This section reports band gaps of 8 crystals of space group Imm2, computed with LDA in Elk 10.4.9. The calculations were performed on structures previously relaxed with PBE. The column of mean atomic mass is included for reference and is determined by composition alone.

| crystal | mean atomic mass (u) | band gap (eV) |
|---|---|---|
| TaNbBi2 | 173.0 | 0.00 |
| NbW2Mo | 139.1 | 0.00 |
| Ta2AsP | 116.9 | 0.00 |
| MgCd2Te2S | 89.4 | 0.65 |
| TaNbP2 | 84.0 | 0.00 |
| TaNbN2 | 75.5 | 0.38 |
| LuYGaN3 | 62.6 | 0.91 |
| LuAlGaN3 | 52.3 | 1.47 |

The mean band gap is 0.92 eV over the 3 crystals that contain nitrogen and 0.13 eV over all other entries. Crystals with a higher mean atomic mass tend to have a smaller band gap, though not in every case. A counterexample is MgCd2Te2S against TaNbP2: its mean atomic mass is higher (89.4 u against 84.0 u), but its band gap of 0.65 eV is larger than the 0.00 eV of TaNbP2.

With LDA, calculated band gaps are typically smaller than measured ones.